# Calculated density and volume per atom of crystals that contain vanadium

The table collects PBE+U results from SIESTA for the density and volume per atom of 9 crystals that contain vanadium.

```
crystal,structure,density (g/cm³),volume per atom (Å³)
NbVS5,Pmn2_1,2.476,29.1
NbVSe5,Pmn2_1,4.411,29.0
CsVMo2O8,P-3m1,3.674,19.0
Ta3VO10,Amm2,5.377,16.6
V4AgBiO12,P-1,4.267,15.4
TaVO5,C2/m,5.640,13.1
YVO4,I4_1/a,4.642,12.2
LuVO4,I4_1/a,6.825,11.8
TaVO4,P-4m2,7.969,10.3
```

The highest density belongs to TaVO4, with 7.969 g/cm³. At the other end, the density of NbVS5 is lowest, with 2.476 g/cm³. The density and the volume per atom run in opposite directions, with a higher density generally going with a smaller volume per atom. Compared with CsVMo2O8, NbVSe5 has a higher density (4.411 g/cm³ against 3.674 g/cm³) but a larger volume per atom (29.0 Å³ against 19.0 Å³), contrary to the trend. Density is the mean atomic mass over the volume per atom. For NbVSe5, the mean atomic mass of 77 u, against 42 u for CsVMo2O8, outweighs the larger volume per atom, so NbVSe5 is the denser crystal. Averaged over the 3 crystals that contain tantalum, the density is 6.329 g/cm³, compared with 4.383 g/cm³ for the rest.